## Results for crystals that contain nitrogen: minimum direct gaps

Listed here are minimum direct gaps for 10 crystals that contain nitrogen. The values were obtained from calculations with r2SCANh in VASP 6.6.1. The calculations were performed on structures relaxed in advance with PBE. The mean atomic mass is derived from the chemical formula rather than from the calculations.

```
crystal,structure,minimum direct gap (eV),mean atomic mass (u)
AlBN2,P3m1,6.236,16.45
ScBN2,P3m1,3.164,20.95
ScN,rock salt,1.966,29.48
ScN,zinc blende,3.546,29.48
InBN2,P3m1,1.711,38.41
Sc2InN3,P-3m1,3.257,41.13
Y3GaN4,P-43m,1.456,49.06
Y2ScInN4,Pmmm,1.705,49.20
AlIn3N4,Cmmm,1.374,53.43
InN,wurtzite,0.561,64.41
```

At the top of the range in minimum direct gap stands AlBN2 with 6.236 eV. At the bottom stands InN with 0.561 eV. Crystals with a higher mean atomic mass mostly have a smaller minimum direct gap. One exception is given by Sc2InN3 and ScN (rock salt), with values of mean atomic mass of 41.13 u and 29.48 u and values of minimum direct gap of 3.257 eV and 1.966 eV. Here the crystal with the higher mean atomic mass, Sc2InN3, has the larger minimum direct gap. Among the listed crystals, 3 contain boron. Their mean minimum direct gap is 3.704 eV, compared with 1.981 eV for the rest.